For 10 crystals of space group P-4m2 that contain palladium, the maximum zone-centre phonon frequency without LO shift and elastic constant C12 given below were calculated with MACE-MPA-0 using MACE 0.3.16.

```
crystal      max. phonon at Γ, no LO shift (cm⁻¹)  C12 (GPa)
Co3Pd3PtW                                  211.09     190.25
NiPd2PtGe2                                 252.79     158.02
FeCo2Ni4Pd                                 241.44     149.45
Fe3Co2Pd7                                  211.67     146.04
NiPd2RuGe2                                 259.23     144.95
NiPd2MoGe2                                 243.35     142.75
Mn2Co3Pd3                                  219.46     137.27
Sc2Al3Pd3                                  323.67     111.17
Mg3Cu8Pd                                   297.82      57.75
LiMg2In2Pd3                                329.72      29.88
```

The highest elastic constant C12 belongs to Co3Pd3PtW, at 190.25 GPa. The lowest belongs to LiMg2In2Pd3, at 29.88 GPa. Comparing any two crystals, the one with the higher elastic constant C12 usually has the lower maximum zone-centre phonon frequency without LO shift. The tendency does not hold for NiPd2PtGe2 and Mn2Co3Pd3. Although NiPd2PtGe2 has the higher elastic constant C12, 158.02 GPa compared with 137.27 GPa, its maximum zone-centre phonon frequency without LO shift of 252.79 cm⁻¹ is higher than the 219.46 cm⁻¹ of Mn2Co3Pd3. Averaged over the 4 crystals that contain cobalt, the elastic constant C12 is 155.75 GPa. For the remaining crystals the mean is 107.42 GPa. Fe3Co2Pd7 and NiPd2RuGe2 show that a similar elastic constant C12 need not mean a similar maximum zone-centre phonon frequency without LO shift. The elastic constants C12 are 146.04 GPa and 144.95 GPa, the maximum zone-centre phonon frequencies without LO shift 211.67 cm⁻¹ and 259.23 cm⁻¹.